# Crystals that contain caesium: calculated density, volume per atom and minimum optical phonon frequency

For 6 crystals that contain caesium, we calculated the density, volume per atom and minimum optical phonon frequency with PBE+D3, using SIESTA 5.4.2, and the results are collected in the table below.

| crystal | structure | density (g/cm³) | volume per atom (Å³) | min. optical phonon at Γ (cm⁻¹) |
|---|---|---|---|---|
| Cs2InCuI6 | Fm-3m | 4.9 | 40.45 | -36 |
| CsRbF2 | P4/mmm | 4.2 | 25.48 | 46 |
| CsKF2 | P4/mmm | 3.6 | 24.17 | 44 |
| CsNaF2 | P4/mmm | 3.6 | 22.36 | -141 |
| CsAgF2 | P4/mmm | 5.3 | 21.90 | -133 |
| CsNaH2O2 | Pm | 2.9 | 18.35 | -166 |

Crystals with a higher minimum optical phonon frequency tend to have a larger volume per atom as well. The trend does not hold for CsRbF2 and Cs2InCuI6. Although the minimum optical phonon frequency of CsRbF2, 46 cm⁻¹, is higher than that of Cs2InCuI6, -36 cm⁻¹, its volume per atom is smaller, at 25.48 Å³ against 40.45 Å³.

The phonon frequencies are tabulated with imaginary modes given as negative numbers, so any negative value signals that the structure is unstable as it stands.